The table holds calculated formation energy and elastic constant C13 for 12 crystals that contain manganese. All runs used PET-OMat-S in UPET 0.3.1.

| crystal | structure | formation energy (eV/atom) | C13 (GPa) |
|---|---|---|---|
| Mn2Fe2Ni | I4mm | 0.0541 | 110.13 |
| MnFe2Ni2 | P4/mmm | -0.0169 | 123.19 |
| MnFeNi2 | P4/mmm | -0.0307 | 122.57 |
| PrMn3C2 | P6/mmm | -0.0309 | 126.22 |
| Mn2Fe2Ni3Pd | P4mm | -0.0386 | 147.52 |
| Mn2CoRuGe2 | P-6m2 | -0.1546 | 69.17 |
| Y2MnNiPb2 | P-4m2 | -0.2897 | 51.80 |
| YMnGa | P4/nmm | -0.3341 | 54.55 |
| Mn3SeS2 | I-4m2 | -0.4680 | 44.23 |
| MnFeP | P4/nmm | -0.4963 | 106.39 |
| Y4MnFe3Si4 | P-4m2 | -0.6280 | 60.83 |
| MnTl2CoCl6 | P-3m1 | -1.0922 | 3.80 |

Crystals with a higher elastic constant C13 mostly have a higher formation energy as well, though not in every case. Compare Mn2Fe2Ni3Pd with Mn2Fe2Ni: Mn2Fe2Ni3Pd has the higher elastic constant C13 (147.52 GPa versus 110.13 GPa), but a formation energy (-0.0386 eV/atom) that is lower than that of Mn2Fe2Ni (0.0541 eV/atom). For elastic constant C13, the range runs from 3.80 GPa for MnTl2CoCl6 up to 147.52 GPa for Mn2Fe2Ni3Pd. The crystals that contain iron, 6 in number, average 111.77 GPa in elastic constant C13, while the rest average 58.30 GPa.